### Crystals of three elements: transverse speed of sound and minimum optical phonon frequency

Below are the transverse speed of sound and minimum optical phonon frequency of 10 crystals of three elements. The values come from MACE-MPA-0 calculations done in MACE, not from measurement.

| crystal | structure | transverse speed of sound (km/s) | min. optical phonon at Γ (cm⁻¹) |
|---|---|---|---|
| Al3AsP2 | Cm | 3.7 | 83.58 |
| OsAsP | Pmn2_1 | 3.6 | 119.52 |
| Ca3ZnO4 | R-3m | 3.4 | 76.12 |
| NbWGe4 | C2/m | 3.3 | 113.18 |
| Al5SbAs4 | R3m | 2.9 | 44.81 |
| SrHfS3 | cubic perovskite | 2.8 | -59.72 |
| Li2SeO4 | Cmcm | 2.7 | 84.53 |
| In2Ni3Sn | P-6m2 | 2.4 | 69.00 |
| Sc2PI3 | P4/mmm | 2.3 | -96.22 |
| In3As2P | Pmm2 | 2.1 | 38.70 |

The transverse speed of sound and the minimum optical phonon frequency broadly follow each other in this table: where one is higher, the other is mostly higher. Against the tendency, the minimum optical phonon frequency of Al3AsP2 is lower than that of NbWGe4 (83.58 cm⁻¹ against 113.18 cm⁻¹), even though Al3AsP2 has the higher transverse speed of sound (3.7 km/s against 3.3 km/s). In the phonon table, negative frequencies are how the code reports imaginary frequencies. An imaginary frequency means the structure is not stable in this form.